The table below lists electron affinity, ionisation energy and minimum direct gap for 7 films with (10-10) faces. These are calculated values, obtained with r2SCAN+rVV10 using VASP 6.6.1. For the structures themselves, a relaxation with PBEsol was done first, and these calculations start from it.

```
crystal        crystal structure             film  electron affinity (eV)  ionisation energy (eV)  minimum direct gap (eV)
LiBr(10-10)             wurtzite           10.7 Å                   1.759                    7.42                    5.664
ScGaO3(10-10)           P6_3/mmc            5.7 Å                   4.171                    6.01                    2.405
AlN(10-10)              wurtzite           10.8 Å                   2.784                    5.91                    3.224
GaN(10-10)              wurtzite           11.0 Å                   3.982                    5.90                    1.914
MgO(10-10)              wurtzite           14.3 Å                   2.255                    5.70                    3.590
InN(10-10)              wurtzite            9.2 Å                   4.806                    5.27                    0.461
Ge(10-10)               P6_3/mmc  3.5 Å, H-capped                   3.273                    4.98                    1.706
```

The electron affinity and the minimum direct gap broadly run in opposite directions here. A larger electron affinity usually means a smaller minimum direct gap, though not in every case. The trend does not hold everywhere. ScGaO3(10-10) has a larger electron affinity than Ge(10-10) (4.171 eV vs. 3.273 eV), and still its minimum direct gap (2.405 eV) is larger than that of Ge(10-10) (1.706 eV). LiBr(10-10) has the largest minimum direct gap, at 5.664 eV, while InN(10-10) has the smallest, at 0.461 eV. Among the crystals, 3 contain nitrogen. Their average minimum direct gap is 1.866 eV, against 3.341 eV for the rest of the table.